## Computed values for scandium vacancies: outward shift of the neighbours, maximum gap near the Fermi level and maximum shift of a host atom

Below, the outward shift of the neighbours, maximum gap near the Fermi level and maximum shift of a host atom of 8 scandium vacancies are shown. These values were obtained from PBEsol calculations in VASP 6.6.1.

```
crystal,crystal structure,defect,mean outward shift of neighbours (Å),max. gap near the Fermi level (eV),max. shift of a host atom (Å)
MgSc2O4,spinel,"Sc vacancy, cell of 27 atoms",0.232,3.6,0.3
ScBiSO2,P-6m2,"Sc vacancy, cell of 29 atoms",0.369,2.0,0.5
ScBiTeO2,Fmm2,"Sc vacancy, −2% biaxial strain in the (110) plane, cell of 24 atoms",0.159,1.2,0.2
YSc2InN4,R3m,"Sc vacancy (site 1 of 2), cell of 31 atoms",0.150,1.1,0.2
MgSc2Se4,spinel,"Sc vacancy, cell of 27 atoms",0.140,1.1,0.8
Sc3BiO6,R3,"Sc vacancy (site 1 of 3), cell of 39 atoms",0.216,2.0,0.4
YSc3InN5,Cm,"Sc vacancy (site 3 of 3), cell of 29 atoms",0.177,1.1,0.2
Sc5Al2N7,C2/m,"Sc vacancy (site 2 of 3), cell of 41 atoms",0.113,0.6,0.2
```

The outward shift of the neighbours ranges from 0.113 Å for the Sc vacancy in Sc5Al2N7 to 0.369 Å for the Sc vacancy in ScBiSO2. A tendency is seen between outward shift of the neighbours and maximum gap near the Fermi level. Where the outward shift of the neighbours is larger, the maximum gap near the Fermi level is mostly larger too.

Against this tendency, the maximum gap near the Fermi level of the Sc vacancy in ScBiSO2 (2.0 eV) is smaller than that of the Sc vacancy in MgSc2O4 (3.6 eV), although the Sc vacancy in ScBiSO2 has a larger outward shift of the neighbours (0.369 Å against 0.232 Å). The crystals that contain oxygen number 4. A mean outward shift of the neighbours of 0.244 Å is found for them, against 0.145 Å for the rest.